# Calculated density and lattice parameter a of crystals of the CsCl type that contain rhodium

The density and lattice parameter a of 6 crystals of the CsCl type that contain rhodium in this table come from LDA calculations in VASP. The mean atomic mass is not a calculated result. It follows from the formula.

```
crystal  mean atomic mass (u)  density (g/cm³)   a (Å)
MgRh                     63.6             7.48  3.0449
AlRh                     64.9             8.39  2.9515
YRh                      95.9             8.44  3.3543
TiRh                     75.4             8.85  3.0474
MnRh                     78.9            10.18  2.9531
InRh                    108.9            11.40  3.1646
```

A larger lattice parameter a is mostly found in crystals whose mean atomic mass is higher. The trend fails for AlRh against MgRh. Mean atomic mass: 64.9 u and 63.6 u. Lattice parameter a: 2.9515 Å and 3.0449 Å. So AlRh has the higher mean atomic mass, yet its lattice parameter a is smaller. YRh has the largest lattice parameter a in the table, 3.3543 Å, and AlRh the smallest, 2.9515 Å.